Results for crystals of three elements: densities of states near the Fermi level

This table holds calculated densities of states near the Fermi level for 15 crystals of three elements. The method was rSCAN, run in VASP. Relaxation of the structures was done first, with r2SCAN. Mean atomic mass depends only on the formula. It is not a result of the calculations.

```
crystal    structure  DOS within 0.2 eV of the Fermi level (states/eV per atom)  mean atomic mass (u)
NbAl6W2         C222                                                       0.72                  69.2
InNi2Ag3       P-6m2                                                       0.58                  92.6
In3Ni2Au        Cmmm                                                       0.49                 109.8
LaAl2Ga2       P-3m1                                                       0.45                  66.5
In4Au3Sn        P4mm                                                       0.33                 146.1
Co2RuSi6       P-3m1                                                       0.32                  43.0
CoNiSi2       Pmn2_1                                                       0.31                  43.4
ZrTiN2         P-6m2                                                       0.28                  41.8
NiPtSi2       Pmn2_1                                                       0.27                  77.5
Li3Ag3Sn2        R3m                                                       0.24                  72.7
Al3PtRu2        Cmmm                                                       0.22                  79.7
GePb3C2         P3m1                                                       0.21                 119.7
Pd6SiGe2         P-6                                                       0.20                  90.2
ZnGeAs2          R3m                                                       0.13                  72.0
AlIn2Bi3        P3m1                                                       0.04                 147.3
```

Knowing the mean atomic mass of a crystal in this table says little about its density of states near the Fermi level. In4Au3Sn and AlIn2Bi3 have nearly the same mean atomic mass, 146.1 u and 147.3 u. Their density of states near the Fermi level differs clearly, 0.33 states/eV per atom against 0.04 states/eV per atom. In density of states near the Fermi level, NbAl6W2 leads the table with 0.72 states/eV per atom. AlIn2Bi3 comes last with 0.04 states/eV per atom.